## Calculated band gap, Poisson's ratio and Young's modulus for crystals that contain lithium

For 14 crystals that contain lithium, band gap, Poisson's ratio and Young's modulus were computed at the PBE level with SIESTA, as listed below.

```
crystal    structure  band gap (eV)  Poisson's ratio  Young's modulus (GPa)
Li5GaTeN2     P4/mmm           0.47           0.2458                   52.4
Li5Mg3          Cmmm           0.00           0.2930                   27.7
Li3AuBr4      I4/mmm           0.00           0.3186                   32.5
Li2La         P6/mmm           0.00           0.2638                   30.4
LiHgO         P4/mmm           0.00           0.2823                  100.6
Li2SnN2        P-3m1           1.57           0.1911                  205.4
Li3Hg          Fm-3m           0.00           0.3054                   39.6
NaLiSiH6       F-43m           1.43           0.2130                   47.4
Li2Ag            R3m           0.00           0.3490                   29.5
K2LiAlF6       Fm-3m           7.44           0.2585                   71.7
CsLiS       P6_3/mmc           2.36           0.2165                   40.8
Li2LaCd      Heusler           0.00           0.3175                   39.4
Li2PdH4       I4/mmm           1.32           0.3033                   32.0
Li2MgHg       P4/mmm           0.00           0.2893                   46.4
```

A higher Poisson's ratio tends to go with a smaller band gap in this set. Counterexample: Li2PdH4, Poisson's ratio 0.3033, band gap 1.32 eV, against Li2La, Poisson's ratio 0.2638, band gap 0.00 eV. The Poisson's ratio is higher for Li2PdH4, the band gap larger. The same holds for K2LiAlF6 and NaLiSiH6. With 0.2585, K2LiAlF6 has a higher Poisson's ratio than NaLiSiH6 at 0.2130, but its band gap of 7.44 eV is larger than the value of 1.43 eV found for NaLiSiH6.